Electron affinity and minimum direct gap across films that contain oxygen

Below are the electron affinity and minimum direct gap of 13 films that contain oxygen, each calculated with SCAN using VASP 6.6.1. I used structures that had already been relaxed with LDA.

```
crystal        crystal structure                     film  electron affinity (eV)  minimum direct gap (eV)
YClO(101)                 P4/nmm                    6.6 Å                    1.71                      5.0
ZrO2(100)               P4_2/nmc                   10.7 Å                    1.96                      3.9
AlGaO3(100)                 C2/m                   11.5 Å                    3.15                      3.9
ScInO3(11-20)                R3c                   10.7 Å                    3.91                      2.9
Ta2O5(110)                  Cmmm                   11.0 Å                    3.97                      3.3
Ag6SeO2(111)                   –   8 Å, Se at the surface                    4.19                      1.3
Ag2O(111)                      –    8 Å, O at the surface                    4.36                      0.8
MgCd3O4(110)                   –  14 Å, Mg at the surface                    4.66                      0.7
TaNO(001)                 P2_1/c                    5.1 Å                    4.91                      2.2
SnSiO4(010)                 Cmmm                   12.8 Å                    5.45                      2.2
CdO(110)                       –  14 Å, Cd at the surface                    5.46                      0.5
HfGeO4(100)                 Cmmm                   12.9 Å                    6.51                      1.8
TiSiO4(010)                 Cmmm                   15.6 Å                    6.59                      1.3
```

For minimum direct gap, the range runs from 0.5 eV for CdO(110) up to 5.0 eV for YClO(101). The electron affinity and the minimum direct gap tend to move in opposite directions in this table.

I note an exception in HfGeO4(100) and MgCd3O4(110). The electron affinity is 6.51 eV for HfGeO4(100) and 4.66 eV for MgCd3O4(110), and the minimum direct gap is 1.8 eV and 0.7 eV, so the minimum direct gap of HfGeO4(100) is larger. I find another exception in TaNO(001) and Ag6SeO2(111): TaNO(001) has the larger electron affinity of the two (4.91 eV versus 4.19 eV) and still shows a larger minimum direct gap (2.2 eV versus 1.3 eV).